Below are formation energy and band gap of 13 crystals of space group Cm that contain nitrogen, all computed with rVV10 using the unnamed plane-wave code.

| crystal | formation energy (eV/atom) | band gap (eV) |
|---|---|---|
| Ga2B4AsN5 | −0.58 | 0.0 |
| ScBN2 | −1.09 | 0.3 |
| Sn4NClF4 | −1.53 | 1.7 |
| NaCNO | −1.03 | 4.2 |
| InB2SbN2 | −0.17 | 0.0 |
| Al2B4PN5 | −0.81 | 0.0 |
| Al2B4SbN5 | −0.70 | 0.0 |
| BSbN2 | 0.00 | 0.0 |
| In2B4AsN5 | −0.40 | 0.0 |
| Al2B4AsN5 | −0.78 | 0.0 |
| AlB2PN2 | −0.59 | 1.4 |
| InBN2 | −0.01 | 0.0 |
| InBSbN | 0.20 | 0.0 |

The formation energy spans from −1.53 eV/atom for Sn4NClF4 to 0.20 eV/atom for InBSbN. Broadly, a crystal with a higher formation energy has a smaller band gap. One case against the tendency is AlB2PN2 versus Al2B4PN5: formation energy −0.59 eV/atom against −0.81 eV/atom, but band gap 1.4 eV against 0.0 eV, so the band gap of AlB2PN2 is larger. For the 4 entries that contain indium, the mean formation energy comes to −0.10 eV/atom, compared with −0.79 eV/atom for the rest. The series Al2B4AsN5 −0.78 eV/atom, Ga2B4AsN5 −0.58 eV/atom, In2B4AsN5 −0.40 eV/atom shows a formation energy that rises at every step down the group.